# Calculated density of states near the Fermi level and mean nearest-neighbour distance of crystals that contain tellurium

I ran PBE+D3(BJ) calculations in VASP for 8 crystals that contain tellurium, and the table gives the resulting density of states near the Fermi level and mean nearest-neighbour distance.

\begin{tabular}{lrrr}
\hline
crystal & structure & DOS within 0.2 eV of the Fermi level (states/eV per atom) & mean nearest-neighbour distance (Å) \\
\hline
WTeC & Cmc2\_1 & 0.50 & 2.23 \\
Pt3TeSe4S & Cm & 0.43 & 2.50 \\
VWTe2S2 & P-6m2 & 0.39 & 2.55 \\
HfWTe2S2 & P-6m2 & 0.47 & 2.64 \\
SiTe2 & CdI2 type & 0.47 & 2.71 \\
LuAsTe2Se2 & P-6m2 & 0.74 & 2.84 \\
NbSnTe4 & P3m1 & 0.84 & 2.87 \\
BiTe & rock salt & 0.79 & 3.20 \\
\hline
\end{tabular}

The density of states near the Fermi level ranges from 0.39 states/eV per atom for VWTe2S2 to 0.84 states/eV per atom for NbSnTe4. On the whole, the density of states near the Fermi level follows the mean nearest-neighbour distance: where the mean nearest-neighbour distance is larger, the density of states near the Fermi level is usually higher too. This does not hold for VWTe2S2 and WTeC. Although the mean nearest-neighbour distance of VWTe2S2 is larger (2.55 Å compared with 2.23 Å), its density of states near the Fermi level is lower (0.39 states/eV per atom compared with 0.50 states/eV per atom). A mean density of states near the Fermi level of 0.43 states/eV per atom is found for the 3 crystals that contain sulfur, compared with 0.67 states/eV per atom for the remainder.